### Electron affinity, band gap and ionisation energy in a set of films with (010) faces that contain phosphorus

The electron affinity, band gap and ionisation energy tabulated here were calculated for 17 films with (010) faces that contain phosphorus. The calculations used PBE0@PBE and were run in GPAW 26.7.0. Note on method: the structures were relaxed with PBEsol ahead of, and independently of, the calculations reported here.

```
crystal             crystal structure    film  electron affinity (eV)  band gap (eV)  ionisation energy (eV)
Al6Sb3AsP2(010)                    Cm  18.6 Å                     3.8          1.584                   5.417
AlInAsP(010)                       Pm   6.1 Å                     4.3          1.643                   5.990
GaIn2As2P(010)                     Cm   6.2 Å                     4.1          1.703                   5.774
Ga3InP4(010)                       Cm   5.9 Å                     4.4          1.731                   6.088
Al6SbAsP4(010)                     Cm  17.9 Å                     4.0          1.849                   5.832
AlIn2SbP2(010)                   Imm2   8.5 Å                     3.5          1.863                   5.345
Al2In2As3P(010)                    Cm  10.3 Å                     3.8          2.132                   5.909
Ga3SbAsP(010)                      Cm   8.1 Å                     3.4          2.221                   5.630
Ga5SbAs2P2(010)                    Cm   8.0 Å                     3.4          2.297                   5.735
Ga3AsP2(010)                       Cm  11.7 Å                     3.6          2.339                   5.898
Al3AsP2(010)                     Imm2  11.8 Å                     4.0          2.345                   6.307
Al2GaIn3As3P3(010)                 Cm  18.4 Å                     3.6          2.350                   5.934
GaIn2AsP2(010)                   Imm2   8.2 Å                     3.4          2.356                   5.748
AlGaIn2As3P(010)                   Cm   8.2 Å                     3.4          2.439                   5.864
Al4AsP3(010)                       Cm   7.8 Å                     3.8          2.670                   6.469
AlGa2AsP2(010)                   Imm2   3.9 Å                     2.9          3.386                   6.310
GaPN2O(010)                        Cm  13.2 Å                     3.4          5.171                   8.587
```

At 5.171 eV, the band gap of GaPN2O(010) exceeds that of every other entry, and at 1.584 eV, the band gap of Al6Sb3AsP2(010) is below all the rest. Crystals with a larger electron affinity tend, on the whole, to have a smaller band gap. An exception is Al4AsP3(010) compared with Ga3SbAsP(010): although the electron affinity of Al4AsP3(010) is larger (3.8 eV against 3.4 eV), its band gap is larger (2.670 eV against 2.221 eV).